The transverse speed of sound, minimum optical phonon frequency, Young's modulus and formation energy shown below for 7 crystals of two elements were calculated with SevenNet-l3i5, with every run done in SevenNet 0.13.0.

| crystal | structure | transverse speed of sound (km/s) | min. optical phonon at Γ (cm⁻¹) | Young's modulus (GPa) | formation energy (eV/atom) |
|---|---|---|---|---|---|
| Sn2Te5 | C2/m | 1.088 | 11.9 | 18.8 | -0.12 |
| IrRu11 | Pmm2 | 2.618 | 60.2 | 242.7 | -0.01 |
| ZrNi3 | Cu3Au type | 2.683 | 139.6 | 165.0 | -0.44 |
| IrGe | C2/m | 1.858 | 55.5 | 130.0 | -0.26 |
| W2Mo5 | C2/m | 2.097 | 71.3 | 155.3 | -0.03 |
| MnFe6 | C2/m | 3.338 | 132.6 | 259.2 | -0.04 |
| Co5Cu | C2/m | 2.795 | 99.0 | 186.9 | 0.06 |

Crystals with a higher minimum optical phonon frequency tend to have a higher transverse speed of sound as well, though not without exceptions. The trend has exceptions. ZrNi3 has a higher minimum optical phonon frequency than MnFe6 (139.6 cm⁻¹ against 132.6 cm⁻¹), yet its transverse speed of sound, 2.683 km/s, is lower than that of MnFe6, 3.338 km/s. Of all the crystals in the table, ZrNi3 has the highest minimum optical phonon frequency (139.6 cm⁻¹) and Sn2Te5 has the lowest minimum optical phonon frequency (11.9 cm⁻¹).